## Volume per atom and formation energy of crystals that contain sulfur

The table below lists the volume per atom and formation energy of 8 crystals that contain sulfur, calculated with PET-MAD-S 1.6 in UPET.

| crystal | structure | volume per atom (Å³) | formation energy (eV/atom) |
|---|---|---|---|
| CaLa2S4 | I-42d | 23.663 | -2.52 |
| Mg3SeS2 | P-6m2 | 18.875 | -1.53 |
| ZnCd3S4 | Pm | 23.782 | -0.87 |
| Na2Bi2Se3S | Imm2 | 25.684 | -0.84 |
| V2SeS | P-6m2 | 14.317 | -0.79 |
| ZnS | NiAs type | 16.401 | -0.70 |
| Cd2Hg4Te3S3 | P3m1 | 30.319 | -0.36 |
| Ge6Te2Se3S | C2/m | 23.742 | -0.08 |

Within this set, the volume per atom does not vary in any consistent way with the formation energy. Of all entries, Cd2Hg4Te3S3 shows the largest volume per atom, 30.319 Å³, and V2SeS the smallest, 14.317 Å³.